**Calculated mean nearest-neighbour distance, band gap and minimum optical phonon frequency for crystals that contain iodine**

The table below lists mean nearest-neighbour distance, band gap and minimum optical phonon frequency for 13 crystals that contain iodine. All values were calculated with r2SCAN+rVV10 in the unnamed plane-wave code.

\begin{tabular}{lrrr}
\hline
crystal & mean nearest-neighbour distance (Å) & band gap (eV) & min. optical phonon at Γ (cm⁻¹) \\
\hline
PbI2 (R-3m) & 3.2357 & 2.603 & 60 \\
CdPbI4 (P3m1) & 3.1172 & 2.301 & 16 \\
CdPbI4 (R-3m) & 3.1176 & 2.291 & 16 \\
SnPb2I6 (P-3m1) & 3.2189 & 2.256 & 13 \\
Cs2Pb2I3Cl3 (P-4m2) & 3.1648 & 1.941 & -61 \\
LaBiI2O2 (P4mm) & 2.7149 & 1.921 & 24 \\
HgPbI4 (R-3m) & 3.1314 & 1.428 & 15 \\
CrI3 (R-3) & 2.7283 & 1.324 & 55 \\
NbI2O (C2) & 2.3370 & 1.047 & 55 \\
In2ICl (Amm2) & 2.9620 & 1.000 & -33 \\
CoI2 (CdI2 type) & 2.7853 & 0.938 & 73 \\
Cd2AsI (P3m1) & 2.6665 & 0.153 & 28 \\
H2C6S2I2O (P-1) & 1.4264 & 0.000 & 36 \\
\hline
\end{tabular}

In most cases, a larger band gap goes with a larger mean nearest-neighbour distance. CdPbI4 (P3m1) and Cs2Pb2I3Cl3 go against this. CdPbI4 (P3m1) has the larger band gap (2.301 eV against 1.941 eV), yet its mean nearest-neighbour distance is smaller: 3.1172 Å against 3.1648 Å. PbI2 has the largest band gap in the table, at 2.603 eV. H2C6S2I2O has the smallest, at 0.000 eV.

Negative frequencies in the table are imaginary frequencies. They show that the structure is not stable in this form.